Table of change in volume per atom and distance to the site's neighbours for point defects in crystals that contain ruthenium

The table below lists the change in volume per atom and distance to the site's neighbours of 8 point defects in crystals that contain ruthenium. I calculated all values with HISS in the unnamed code.

```
crystal    crystal structure                      defect  change in volume (%)  mean distance to neighbours (Å)
AlRu               CsCl type                      25% Gd                 17.07                            2.751
Sr2RuO4               I4/mmm                    12.5% Cl                 11.65                            2.319
RuO2                P4_2/mnm  Si-doped, cell of 24 atoms                  5.39                            2.195
Ba2LaRuO6                P-1   F-doped, cell of 40 atoms                  0.59                            2.132
Al2Ru                   Fddd  Ga-doped, cell of 48 atoms                  0.03                            2.630
TiRu               CsCl type  Co-doped, cell of 32 atoms                 -0.61                            2.630
NbAlRu2              Heusler  Co-doped, cell of 32 atoms                 -0.79                            2.627
NbRu3             Cu3Au type   V-doped, cell of 32 atoms                 -0.87                            2.637
```

There is no clear tendency linking the changes in volume per atom and the distances to the site's neighbours of these crystals. I find the largest change in volume per atom for AlRu with 25% Gd, 17.07 %, and the smallest for V-doped NbRu3, -0.87 %.